### Table of maximum zone-centre phonon frequency without LO shift, mean nearest-neighbour distance, minimum optical phonon frequency and minimum direct gap for crystals of space group Fm-3m

The table lists the maximum zone-centre phonon frequency without LO shift, mean nearest-neighbour distance, minimum optical phonon frequency and minimum direct gap of 7 crystals of space group Fm-3m, calculated with PBEsol in Quantum ESPRESSO.

| crystal | max. phonon at Γ, no LO shift (cm⁻¹) | mean nearest-neighbour distance (Å) | min. optical phonon at Γ (cm⁻¹) | minimum direct gap (eV) |
|---|---|---|---|---|
| Rb2GeF6 | 575.70 | 2.0878 | 51.4 | 6.2 |
| Mg2ZrTiO6 | 924.36 | 2.0960 | -305.2 | 1.2 |
| NaTl2RhF6 | 536.63 | 2.2115 | 34.5 | 1.7 |
| Rb2InAgF6 | 490.39 | 2.3186 | -67.4 | 1.6 |
| Cs2LiYCl6 | 281.92 | 2.7900 | 42.3 | 4.8 |
| Cs2SeBr6 | 218.60 | 2.8424 | 38.4 | 2.0 |
| Cs2NaSbCl6 | 275.13 | 2.8734 | -27.3 | 3.2 |

The minimum optical phonon frequency and the minimum direct gap mostly increase together across the table. The trend fails for NaTl2RhF6 against Cs2NaSbCl6: NaTl2RhF6 leads in minimum optical phonon frequency (34.5 cm⁻¹ against -27.3 cm⁻¹), but its minimum direct gap is smaller (1.7 eV against 3.2 eV). The minimum direct gap ranges from 1.2 eV for Mg2ZrTiO6 up to 6.2 eV for Rb2GeF6.

A negative frequency in the phonon table stands for an imaginary frequency. An imaginary mode means the structure is not stable in this form.